# Data set on films that contain aluminium: work function and density of states near the Fermi level

For 12 films that contain aluminium, the work function and density of states near the Fermi level were computed with PBEsol using VASP 6.6.1, and the results are collected in the following table. Prior to these calculations, the structures had been relaxed using PBE.

```
crystal         crystal structure                     film  work function (eV)  DOS within 0.2 eV of the Fermi level (states/eV per atom)
Sc2AlAs3(001)                Immm                   17.2 Å                4.19                                                        0.2
Al3Ir(11-20)             P6_3/mmc                    8.6 Å                4.60                                                        0.3
Al6Co(100)                   C2/m                   12.9 Å                4.18                                                        0.4
LiAl2Ni(110)              Heusler                    6.2 Å                3.94                                                        0.4
AlRh(110)               CsCl type                    8.5 Å                4.91                                                        0.4
TiAl2(010)                   Cmmm                   18.2 Å                4.32                                                        0.5
AlNi(110)               CsCl type                    8.2 Å                4.86                                                        0.5
Al4CoRu(11-20)               R-3m                    6.1 Å                4.47                                                        0.5
LaAl3Au(100)                 I4mm                    4.4 Å                4.17                                                        0.6
Al5Fe2Ni7(110)                  –  14 Å, Fe at the surface                4.78                                                        0.7
Al2Ni(001)                   Immm                    4.0 Å                4.18                                                        0.8
VAl(110)                   P4/mmm                    3.8 Å                4.38                                                        0.8
```

The densities of states near the Fermi level and work functions in the table show no consistent connection. Of the crystals listed, AlRh(110) has the largest work function, 4.91 eV, and LiAl2Ni(110) has the smallest work function, 3.94 eV.